For this exercise I calculated the estimated Vickers hardness, formation energy and transverse speed of sound of 17 crystals that contain aluminium with PET-OMat-S+D3(BJ), running UPET 0.3.1, and collected the results in the table below.

| crystal | estimated Vickers hardness (GPa) | formation energy (eV/atom) | transverse speed of sound (km/s) |
|---|---|---|---|
| Al3AsP2 (Imm2) | 6.6 | -0.5203 | 3.91 |
| Al2Ga5InP8 (Cm) | 6.8 | -0.4038 | 3.43 |
| Al6SbAs3P2 (Cm) | 5.8 | -0.3810 | 3.33 |
| Al3In2AsP4 (R3m) | 5.6 | -0.3749 | 3.15 |
| AlGaInP3 (Cm) | 6.2 | -0.3695 | 3.25 |
| AlGa2In2P5 (C222) | 5.9 | -0.3341 | 3.09 |
| AlP (R-3m) | 6.4 | -0.3030 | 4.27 |
| Al3SbAs2 (C222_1) | 5.3 | -0.2746 | 3.00 |
| Al7Sb3As3P (P1) | 5.4 | -0.2626 | 3.04 |
| AlGa4In2As7 (Imm2) | 5.0 | -0.2576 | 2.54 |
| AlGaIn2As4 (P-4m2) | 4.5 | -0.2424 | 2.42 |
| AlGa2In3As6 (P1) | 4.5 | -0.2366 | 2.40 |
| Al2InSb2As (Cm) | 4.0 | -0.1235 | 2.37 |
| AlGa5Sb6 (Cm) | 4.5 | -0.0818 | 2.38 |
| GaAlSb2 (Cm) | 4.4 | -0.0704 | 2.46 |
| AlGa4In2Sb7 (Imm2) | 3.8 | -0.0562 | 2.17 |
| AlGaIn2Sb4 (P-4m2) | 3.2 | -0.0393 | 2.00 |

No crystal in the table has an estimated Vickers hardness above that of Al2Ga5InP8 (6.8 GPa) or below that of AlGaIn2Sb4 (3.2 GPa). As a rule, where the estimated Vickers hardness is higher, the transverse speed of sound is higher too. Compare Al2Ga5InP8 with AlP: with estimated Vickers hardness values of 6.8 GPa and 6.4 GPa, the estimated Vickers hardness of Al2Ga5InP8 is higher. Its transverse speed of sound, however, is lower, at 3.43 km/s against 4.27 km/s. If I take only the 8 crystals that contain phosphorus, the mean estimated Vickers hardness is 6.1 GPa. Without them it is 4.4 GPa.